**Crystals of space group Cmmm: density and mean nearest-neighbour distance**

Here are calculated density and mean nearest-neighbour distance for 13 crystals of space group Cmmm. The calculations were done with PET-MAD-S 1.6 in UPET. The mean atomic mass column comes from the chemical formula alone.

```
crystal    density (g/cm³)  mean atomic mass (u)  mean nearest-neighbour distance (Å)
TiNbO4                 5.1                    34                                 1.98
Ti2Ru3W               10.9                    97                                 2.67
Hf2W                  15.2                   180                                 2.83
Ti3CN2                 5.2                    31                                 2.13
In2Cu                  7.8                    98                                 2.74
Al7Ir                  5.3                    48                                 2.74
TaInO4                 8.1                    60                                 2.00
W2MoS8O                3.9                    61                                 2.27
ScTl4AgH8              6.9                    70                                 2.08
Hf3TiN4               11.9                    80                                 2.22
CaHgF4                 5.4                    53                                 2.26
RbNa3F4                3.2                    29                                 2.38
WTeO6                  5.7                    51                                 1.90
```

The highest density in the table belongs to Hf2W (15.2 g/cm³), the lowest to RbNa3F4 (3.2 g/cm³). On the whole, mean atomic mass rises with density in this table, with some exceptions. One case against the trend: for Al7Ir the density is 5.3 g/cm³ and the mean atomic mass is 48 u, for W2MoS8O the density is 3.9 g/cm³ and the mean atomic mass is 61 u. The higher density here comes with the lower mean atomic mass. W2MoS8O is less dense than Al7Ir even though its atoms are heavier. The reason is that they take up more room, with a volume per atom of 25.9 Å³ against 14.9 Å³. Density is mean atomic mass over volume per atom, so the larger volume outweighs the extra mass.